**Selected sheets that contain bromine and their calculated band gap and ionisation energy**

This table gives calculated values of the band gap and ionisation energy for 15 sheets that contain bromine. The calculations used HSE06@PBE and were carried out in GPAW 26.7.0. The calculations rest on crystal structures obtained beforehand by relaxation with r2SCAN+D3(BJ).

```
crystal                     form  band gap (eV)  ionisation energy (eV)
Mg4I5Br3                2 layers            4.7                   7.038
Cd3Br4Cl2               2 layers            4.3                   8.125
CdBr2       parallel, Br over Br            4.2                   7.973
ZrPbBr6             single layer            4.0                   7.531
InBr3                   2 layers            3.9                   8.062
BiBr3               single layer            3.8                   7.715
BiBrO               single layer            3.4                   7.893
ZrBrN                   3 layers            3.1                   7.042
IrBr3               single layer            3.1                   6.594
CdGeBr6             single layer            2.6                   7.750
AuBr                    4 layers            2.5                   5.761
NbS2Br2                 2 layers            2.5                   5.887
Nb2SeS3Br4              3 layers            2.1                   5.787
NbSeSBr2            single layer            2.0                   5.865
MoTe4Br             single layer            1.6                   5.391
```

Among the crystals in the table, Mg4I5Br3 has the largest band gap, at 4.7 eV, and MoTe4Br has the smallest band gap, at 1.6 eV. In general, the ionisation energy tends to be higher where the band gap is larger. One deviation concerns Mg4I5Br3 and BiBrO. The band gap is larger for Mg4I5Br3, at 4.7 eV against 3.4 eV, but the ionisation energy of Mg4I5Br3, 7.038 eV, is lower than that of BiBrO, 7.893 eV. A comparison of averages gives a mean band gap of 2.2 eV for the 3 crystals that contain niobium, against 3.4 eV for all other entries.